The following table holds volume per atom and formation energy of 6 crystals of space group P6_3mc that contain oxygen, as computed with LDA in VASP. The mean atomic mass follows from the formula of each crystal and is no output of the calculations.

| crystal | volume per atom (Å³) | mean atomic mass (u) | formation energy (eV/atom) |
|---|---|---|---|
| K2SeO | 22.76 | 43.29 | -1.14 |
| Na2SeO | 17.40 | 35.24 | -1.00 |
| NbSeO | 16.25 | 62.63 | -1.69 |
| Li2SeO | 12.46 | 27.21 | -1.17 |
| Mg2ZnO3 | 11.47 | 27.00 | -2.57 |
| Li2SO | 11.38 | 15.48 | -1.34 |

The volume per atom is largest for K2SeO (22.76 Å³) and smallest for Li2SO (11.38 Å³). The table shows the volume per atom mostly following the mean atomic mass: higher mean atomic mass, larger volume per atom. Compare NbSeO with K2SeO: the mean atomic mass of NbSeO is higher (62.63 u against 43.29 u), and still its volume per atom is smaller, at 16.25 Å³ against 22.76 Å³.